# The band gaps of crystals of four elements

The values in the table were not taken from experiment but calculated with HSE06@PBE in GPAW: they gave the band gaps of 11 crystals of four elements. All crystal structures had been relaxed beforehand with PBE. The mean atomic mass needed no calculation of the kind described above, since it followed from the formula alone.

| crystal | band gap (eV) | mean atomic mass (u) |
|---|---|---|
| Cd2SiSnN4 (Pc) | 1.6 | 53 |
| Rb2Sn4Br5Cl5 (Cm) | 3.7 | 76 |
| Na6BrClO2 (P4/mmm) | 3.4 | 29 |
| LiNb2HO6 (R3) | 4.9 | 29 |
| CsBa2AsCl2 (P-6m2) | 1.7 | 92 |
| ZnPb2Te2S (P3m1) | 1.4 | 128 |
| Na4MgTe2Br2 (I4/mmm) | 1.2 | 59 |
| Al2Ga2SiO8 (C2/m) | 5.0 | 27 |
| LaZnPO (P4/nmm) | 1.5 | 63 |
| GeSnTeSe (R3m) | 0.6 | 99 |
| Al2In2Sb3As (Fmm2) | 0.8 | 90 |

When the crystals were compared by band gap and by mean atomic mass, a larger band gap was mostly matched by a lower mean atomic mass. For CsBa2AsCl2 compared with Na4MgTe2Br2, the tendency was reversed. The band gap was 1.7 eV against 1.2 eV, while the mean atomic mass was 92 u against 59 u, so CsBa2AsCl2 had the larger band gap and still the higher mean atomic mass.